Listed here are 6 crystals of the Cu3Au type that contain zirconium together with their volume per atom, Fermi velocity and elastic constant C44. All values were obtained from PBE calculations carried out in CP2K 2026.2.

```
crystal  volume per atom (Å³)  mean Fermi velocity (×10⁵ m/s)  C44 (GPa)
MgZr3                    22.8                           2.530         50
YZr3                     24.9                           3.547         41
ZrHg3                    22.1                           3.721         41
ZrIr3                    15.7                           5.048        205
ZrZn3                    16.9                           4.163         68
ScZr3                    23.2                           3.244         44
```

In most cases, a crystal with a higher elastic constant C44 than another has the smaller volume per atom of the two. The tendency does not hold for ScZr3 and ZrHg3: ScZr3 has the higher elastic constant C44 of the two, 44 GPa against 41 GPa, but its volume per atom, 23.2 Å³, is larger than that of ZrHg3, 22.1 Å³.